Crystals of two elements: minimum direct gaps from calculations

For 10 crystals of two elements we calculated the minimum direct gaps with TPSS in VASP 6.6.1, and the table collects the results. Before any of this, the structures had already been relaxed with PBEsol. We didn't compute the mean atomic mass. It is set by the formula of each crystal.

| crystal | structure | minimum direct gap (eV) | mean atomic mass (u) |
|---|---|---|---|
| SiO2 | P3_121 | 6.417 | 20.03 |
| SiO2 | I4/mmm | 5.779 | 20.03 |
| GeO2 | P3_121 | 3.756 | 34.88 |
| TiO2 | Pbca | 2.452 | 26.62 |
| Ge3N4 | P31c | 2.415 | 39.13 |
| AlSb | zinc blende | 1.801 | 74.37 |
| ZnTe | wurtzite | 1.601 | 96.49 |
| Si7Ge3 | R3m | 1.097 | 41.45 |
| Ga2S3 | R-3c | 0.962 | 47.13 |
| FeS2 | Pa-3 | 0.517 | 39.99 |

If you sort by mean atomic mass, the minimum direct gap tends to drop as you go along. It is a tendency, not a strict rule. Not every pair fits. For AlSb the mean atomic mass is 74.37 u and for FeS2 it is 39.99 u, so AlSb is ahead there. Its minimum direct gap, however, is larger: 1.801 eV for AlSb, 0.517 eV for FeS2. A quick split helps here: the 4 crystals that contain oxygen come to 4.601 eV in mean minimum direct gap, the others to 1.399 eV.